Crystals of space group Pmc2_1 that contain nitrogen compared by band gaps

Here we compare band gaps for 9 crystals of space group Pmc2_1 that contain nitrogen. The values come from calculations with PBE, run in GPAW. The structures were relaxed beforehand with PBEsol, a different method. The calculations do not give the mean atomic mass. It follows directly from the formula.

| crystal | band gap (eV) | mean atomic mass (u) |
|---|---|---|
| InAlN2 | 1.4 | 42.5 |
| In2AsN | 0.0 | 79.6 |
| GaInN2 | 0.6 | 53.1 |
| GaAlN2 | 3.1 | 31.2 |
| AlBN2 | 4.1 | 16.5 |
| SiGeSn2N4 | 0.6 | 49.3 |
| ScGaN2 | 2.5 | 35.7 |
| GaInAsN | 0.0 | 68.4 |
| Ga2AsN | 0.0 | 57.1 |

As a rule, a larger band gap goes with a lower mean atomic mass. Some crystals may not follow it. A mean band gap of 2.9 eV holds for the 3 crystals that contain aluminium. The remaining crystals average 0.6 eV.